Crystals of space group P6_3/mmc that contain antimony and their density and volume per atom

The table lists the density and volume per atom of 9 crystals of space group P6_3/mmc that contain antimony, calculated with PBEsol in SIESTA. No calculation is needed for the mean atomic mass, which follows from the composition given by the formula.

\begin{tabular}{lrrr}
\hline
crystal & mean atomic mass (u) & density (g/cm³) & volume per atom (Å³) \\
\hline
Na3Sb & 48 & 2.73 & 29.04 \\
SrAuSb & 135 & 8.15 & 27.60 \\
K3Sb & 60 & 2.41 & 41.17 \\
Li3Sb & 36 & 3.03 & 19.51 \\
SiSb & 75 & 4.69 & 26.55 \\
TiCuSb & 78 & 7.76 & 16.63 \\
SrCuSb & 91 & 5.95 & 25.39 \\
BaAuSb & 152 & 8.35 & 30.22 \\
CaAuSb & 120 & 7.94 & 25.01 \\
\hline
\end{tabular}

The volume per atom ranges from 16.63 Å³ for TiCuSb to 41.17 Å³ for K3Sb. The volume per atom shows no systematic dependence on the density for these crystals. Dividing the mean atomic mass (in u) by the volume per atom (in Å³) and multiplying by 1.6605 yields the density in g/cm³. In the series Li3Sb 19.51 Å³, Na3Sb 29.04 Å³, K3Sb 41.17 Å³, in which a single element is replaced by those below it in the same group, the volume per atom increases at every step.